I calculated the band gaps of 10 crystals that contain barium with LDA, using Quantum ESPRESSO, and put the results in the table below. I took the crystal structures from an earlier relaxation with PBEsol and did not relax them again. The mean atomic mass isn't a calculated result. It follows directly from the formula.

```json
[
  {"crystal": "BaCaTi2O6", "structure": "P4/mmm", "mean atomic mass (u)": 36.9, "band gap (eV)": 1.777},
  {"crystal": "Ba3TaRhO7", "structure": "I4mm", "mean atomic mass (u)": 67.3, "band gap (eV)": 0.000},
  {"crystal": "Ba3SrNb2O9", "structure": "P-3m1", "mean atomic mass (u)": 55.3, "band gap (eV)": 2.976},
  {"crystal": "BaCoSO", "structure": "Cmcm", "mean atomic mass (u)": 61.1, "band gap (eV)": 0.000},
  {"crystal": "BaNiO3", "structure": "P6_3mc", "mean atomic mass (u)": 48.8, "band gap (eV)": 1.054},
  {"crystal": "BaSnO3", "structure": "I4/mcm", "mean atomic mass (u)": 60.8, "band gap (eV)": 0.717},
  {"crystal": "BaSrZrSnO6", "structure": "F-43m", "mean atomic mass (u)": 53.1, "band gap (eV)": 4.280},
  {"crystal": "BaNi2AsP", "structure": "I4mm", "mean atomic mass (u)": 72.1, "band gap (eV)": 0.000},
  {"crystal": "Ba2ZnN2", "structure": "I4/mmm", "mean atomic mass (u)": 73.6, "band gap (eV)": 0.398},
  {"crystal": "Ba3Sr3Mn2N6", "structure": "P-6", "mean atomic mass (u)": 62.1, "band gap (eV)": 0.000}
]
```

I get a mean band gap of 2.419 eV for the 3 crystals that contain strontium and 0.564 eV for all others. In general, the mean atomic mass goes down as the band gap goes up. Where the band gap is larger, the mean atomic mass tends to be lower. It doesn't hold for every pair. For Ba2ZnN2 I get a band gap of 0.398 eV and a mean atomic mass of 73.6 u, for BaCoSO a band gap of 0.000 eV and a mean atomic mass of 61.1 u, so Ba2ZnN2 has the larger band gap but its mean atomic mass is higher.